In VASP, with PBEsol, the maximum shift of a host atom and outward shift of the neighbours were calculated for 7 aluminium vacancies in crystals that contain sulfur, and the table reports the results.

```
crystal     crystal structure                                             defect  max. shift of a host atom (Å)  mean outward shift of neighbours (Å)
Al8Te4SeS3                  –  Al vacancy (site 3 of 4), sheet, cell of 31 atoms                          1.626                                 -0.28
Al2CdS4                spinel                       Al vacancy, cell of 27 atoms                          0.801                                  0.21
Al2CS                     R3m         Al vacancy (3-fold site), cell of 27 atoms                          0.318                                  0.32
MgAl2Se2S2             I4_1md                       Al vacancy, cell of 27 atoms                          0.304                                  0.10
ZnAl2S4                spinel                       Al vacancy, cell of 27 atoms                          0.181                                  0.07
Al2S3                    R-3c                       Al vacancy, cell of 29 atoms                          0.166                                  0.01
Al3S4                   Fd-3m         Al vacancy (6-fold site), cell of 55 atoms                          0.136                                 -0.01
```

The maximum shift of a host atom gives no clear indication of the outward shift of the neighbours here. Of all entries, the Al vacancy in Al2CS shows the largest outward shift of the neighbours and the Al vacancy in Al8Te4SeS3 the smallest, with 0.32 Å and -0.28 Å respectively.